**Films that contain silicon, electron affinity, band gap, surface energy and mean nearest-neighbour distance**

Listed below are electron affinity, band gap, surface energy and mean nearest-neighbour distance of 13 films that contain silicon. All values were calculated with r2SCAN using VASP.

| crystal | crystal structure | film | electron affinity (eV) | band gap (eV) | surface energy (J/m²) | mean nearest-neighbour distance (Å) |
|---|---|---|---|---|---|---|
| ZrSiSe(100) | P4/nmm | 7.2 Å | 4.6 | 0.20 | 1.6 | 2.61 |
| AlSiP3(001) | Pnma | 6.1 Å | 3.9 | 1.43 | 0.5 | 2.26 |
| Cu2SiSeS2(010) | Imm2 | 5.5 Å | 4.0 | 0.85 | 0.4 | 2.17 |
| Si2Ge2SnC(11-20) | P3m1 | 3.8 Å | 4.3 | 0.78 | 1.0 | 2.11 |
| Si3C(11-20) | P3m1 | 6.7 Å | 4.5 | 0.36 | 0.8 | 1.97 |
| HfSiC2(11-20) | R3m | 8.2 Å | 2.9 | 0.95 | 1.6 | 1.93 |
| MgSiN2(11-20) | R-3m | 7.1 Å | 2.5 | 1.76 | 2.6 | 1.89 |
| HfSiO4(010) | Cmmm | 16.4 Å | 5.3 | 2.01 | 1.5 | 1.84 |
| SiGeO4(100) | Cmmm | 15.3 Å | 4.8 | 3.56 | 1.4 | 1.78 |
| ZnSiN2(11-20) | P3m1 | 6.1 Å | 3.8 | 1.65 | 1.2 | 1.75 |
| Li2SiO3(110) | Cmc2_1 | 9.3 Å | 1.1 | 4.93 | 1.1 | 1.69 |
| Si2GeN4(010) | P2_1/m | 5.9 Å | 4.4 | 1.99 | 2.6 | 1.68 |
| SiO2(110) | C222_1 | 13.1 Å | 4.5 | 2.63 | 1.9 | 1.59 |

Band gap and mean nearest-neighbour distance tend to move in opposite directions in this table. AlSiP3(001) and Si3C(11-20) go against this tendency. The band gap of AlSiP3(001) is 1.43 eV and that of Si3C(11-20) is 0.36 eV, but the mean nearest-neighbour distance of AlSiP3(001), 2.26 Å, is larger than that of Si3C(11-20), 1.97 Å. The band gap averages 3.28 eV among the 4 crystals that contain oxygen and 1.11 eV among the rest.